We calculated the density of states at the Fermi level and formation energy of 7 crystals of space group P4mm with PBE+rVV10L, using VASP. The results are listed below.

```
crystal   DOS at the Fermi level (states/eV per atom)  formation energy (eV/atom)
CoBiO3                                            0.3                     -1.0989
CoSbO3                                            0.4                     -1.0314
CoAsO3                                            0.5                     -0.7759
ZnCrInFe                                          0.5                      0.2793
ZnCrGaFe                                          0.5                      0.0808
ZnCrTlFe                                          0.6                      0.4725
ZnCrAlFe                                          0.6                      0.0359
```

There is a tendency for the formation energy to be higher when the density of states at the Fermi level is higher. The tendency does not hold for ZnCrAlFe and ZnCrInFe. Although ZnCrAlFe has a higher density of states at the Fermi level (0.6 states/eV per atom against 0.5 states/eV per atom), its formation energy of 0.0359 eV/atom is lower than the 0.2793 eV/atom of ZnCrInFe.